Net spin moment per atom and volume per atom of crystals that contain oxygen

Using PBE in GPAW, we calculated the net spin moment per atom and volume per atom of 7 crystals that contain oxygen, and the results are listed below.

```
crystal	structure	net moment per atom (μB)	volume per atom (Å³)
CdCuGe2O6	R3	0.1	11.018
SrCoTeO2	P4/mmm	0.0	18.130
ZrHfTiVO8	Cmm2	0.1	11.785
CoNi2SO6	R3	0.3	9.723
TiFeBi2O6	Amm2	0.4	15.599
Sr2CoIrO6	I4/m	0.6	12.373
BaNbCrPbO6	F-43m	0.3	13.012
```

The table spans volume per atom values from 9.723 Å³ for CoNi2SO6 up to 18.130 Å³ for SrCoTeO2. No clear pattern connects volume per atom with net spin moment per atom across the table.